Volume per atom and longitudinal speed of sound across crystals that contain germanium

The numbers below are calculated, not measured: volume per atom and longitudinal speed of sound for 12 crystals that contain germanium, obtained with PBE in CP2K.

| crystal | structure | volume per atom (Å³) | longitudinal speed of sound (km/s) |
|---|---|---|---|
| Ge4Te3S | Pm-3m | 25.86 | 4.4 |
| GeSe | rock salt | 22.68 | 4.6 |
| SiGe2Sn | P-4m2 | 25.97 | 4.8 |
| ZrPtGe | half-Heusler | 20.00 | 4.8 |
| NiRuGe2 | P2_1 | 14.02 | 5.1 |
| TiSi3Ge4 | P-43m | 23.19 | 5.1 |
| HfTiCo4Ge4 | Cmmm | 14.39 | 5.3 |
| Ni3Ge | Cu3Au type | 11.61 | 5.8 |
| SiGe | wurtzite | 22.09 | 6.3 |
| ZrGeO3 | cubic perovskite | 14.20 | 7.1 |
| Si4GeC | P3m1 | 17.46 | 7.8 |
| SiGeO4 | I-4m2 | 9.95 | 8.4 |

On the whole, longitudinal speed of sound and volume per atom move in opposite directions here. Where the longitudinal speed of sound is higher, the volume per atom is usually smaller. For SiGe and NiRuGe2, the longitudinal speed of sound is 6.3 km/s and 5.1 km/s, and the volume per atom is 22.09 Å³ and 14.02 Å³. Here the crystal with the higher longitudinal speed of sound has the larger volume per atom, against the tendency. If you take the 5 entries that contain silicon, their longitudinal speed of sound averages 6.5 km/s. For the others the average is 5.3 km/s. Keep in mind that volumes from PBE tend to be a little larger than measured ones, which makes the densities a little too low.